### The lattice parameter a and formation energy of crystals of space group I-42d, as calculated

All values in the table come from N12 calculations in VASP 6.6.1, and they cover the lattice parameter a and formation energy of 9 crystals of space group I-42d.

\begin{tabular}{lrr}
\hline
crystal & a (Å) & formation energy (eV/atom) \\
\hline
Zn2SeS & 5.50 & -0.6997 \\
AlAgS2 & 5.65 & -0.6591 \\
ZnGeAs2 & 5.66 & -0.1384 \\
MgGeAs2 & 5.92 & -0.1704 \\
GaAgSe2 & 5.96 & -0.4147 \\
Cd2SeS & 5.97 & -0.5416 \\
AlAuTe2 & 6.23 & -0.1881 \\
MgGeSb2 & 6.39 & 0.0312 \\
MgGeBi2 & 6.63 & 0.1996 \\
\hline
\end{tabular}

- MgGeBi2 has the largest lattice parameter a in the table, at 6.63 Å, and Zn2SeS the smallest, at 5.50 Å.
- Where the lattice parameter a is larger, the formation energy tends to be higher too.
- Cd2SeS doesn't follow this. Its lattice parameter a is larger than that of ZnGeAs2 (5.97 Å against 5.66 Å), yet its formation energy, -0.5416 eV/atom, is lower than the -0.1384 eV/atom of ZnGeAs2.
- Take AlAgS2 and ZnGeAs2. Their lattice parameter a is almost equal (5.65 Å against 5.66 Å), while their formation energy differs clearly (-0.6591 eV/atom against -0.1384 eV/atom).